### Computed Young's modulus, Debye temperature and elastic constant C44 of selected crystals that contain mercury

Calculated values of Young's modulus, Debye temperature and elastic constant C44 for 10 crystals that contain mercury follow. Method: PET-OMAD-S. Program: UPET.

| crystal | Young's modulus (GPa) | elastic Debye temperature (K) | C44 (GPa) |
|---|---|---|---|
| HgPd5 (P3m1) | 94 | 215.83 | 35.91 |
| Mg3Zn4HgS8 (R3m) | 62 | 294.54 | 18.90 |
| Hg4PbSe2S3 (I4mm) | 58 | 180.24 | 16.52 |
| Zn6HgTe7 (R3m) | 53 | 197.90 | 17.88 |
| ZnHg3Se4 (P3m1) | 42 | 160.33 | 13.88 |
| MgHgSe2 (R3m) | 35 | 164.51 | 11.29 |
| Ba2Hg (I4/mmm) | 30 | 133.24 | 15.10 |
| Cu2HgI4 (P-42m) | 24 | 128.04 | 12.00 |
| Cu2HgI4 (I-42m) | 22 | 121.49 | 9.72 |
| LuHgSn (half-Heusler) | 15 | 80.39 | 5.89 |

Where the elastic constant C44 is higher, the Young's modulus is usually higher too. One case against the trend: for Zn6HgTe7 the elastic constant C44 is 17.88 GPa and the Young's modulus is 53 GPa, for Hg4PbSe2S3 the elastic constant C44 is 16.52 GPa and the Young's modulus is 58 GPa. The higher elastic constant C44 here comes with the lower Young's modulus. The highest elastic constant C44 belongs to HgPd5, at 35.91 GPa. The lowest elastic constant C44 belongs to LuHgSn, at 5.89 GPa.